Elastic constant C13 and mean nearest-neighbour distance for a set of crystals of four elements

The table below lists the elastic constant C13 and mean nearest-neighbour distance of 9 crystals of four elements, all calculated with PBEsol in the unnamed plane-wave code.

| crystal | structure | C13 (GPa) | mean nearest-neighbour distance (Å) |
|---|---|---|---|
| Ta2Mo2CN | I-4m2 | 175 | 2.092 |
| YGa2InO6 | P-3m1 | 142 | 1.991 |
| KScNb2O6 | P4/mmm | 93 | 2.126 |
| AlGa3PN3 | P3m1 | 80 | 1.980 |
| Na2TaNbO6 | R3 | 76 | 2.014 |
| Sc2CuAgS4 | I-4 | 70 | 2.352 |
| Cu2AgAsSe4 | I-42m | 58 | 2.404 |
| Th2SbIO2 | P4mm | 51 | 2.674 |
| ZnAl4As4Se | R3m | 38 | 2.433 |

The mean nearest-neighbour distance ranges from 1.980 Å for AlGa3PN3 up to 2.674 Å for Th2SbIO2. As a rule, crystals with a higher elastic constant C13 have a smaller mean nearest-neighbour distance, though there are exceptions. Compared with AlGa3PN3, Ta2Mo2CN has the higher elastic constant C13 (175 GPa against 80 GPa), yet its mean nearest-neighbour distance of 2.092 Å is larger than the 1.980 Å of AlGa3PN3.

Bear in mind that these calculations cannot show whether every one of these crystals can be made. Some of them exist only on paper.